The table below lists the maximum zone-centre phonon frequency without LO shift and density of 10 crystals that contain aluminium, all calculated with revPBE in SIESTA 5.4.2.

| crystal | max. phonon at Γ, no LO shift (cm⁻¹) | density (g/cm³) |
|---|---|---|
| AlAg (CsCl type) | 169 | 6.4 |
| ZnAl2Pd (Heusler) | 223 | 6.1 |
| GaAlSb2 (P3m1) | 306 | 4.5 |
| TiAlCoPt (Pmmm) | 327 | 9.5 |
| Al3SbAs2 (Imm2) | 341 | 3.7 |
| Al3As2P (P3m1) | 420 | 3.1 |
| LiAl2Pd (Heusler) | 423 | 4.8 |
| Al3P2N (P3m1) | 644 | 2.5 |
| AlBP2 (P-4m2) | 659 | 2.5 |
| Ti3AlC (Pm-3m) | 674 | 4.1 |

Where the density is higher, the maximum zone-centre phonon frequency without LO shift is mostly lower. Not every pair fits. With a density of 9.5 g/cm³, TiAlCoPt is ahead of ZnAl2Pd at 6.1 g/cm³, but its maximum zone-centre phonon frequency without LO shift of 327 cm⁻¹ is higher than the 223 cm⁻¹ of ZnAl2Pd. Among the 3 crystals that contain phosphorus, the mean maximum zone-centre phonon frequency without LO shift is 574 cm⁻¹. For all the others it is 352 cm⁻¹.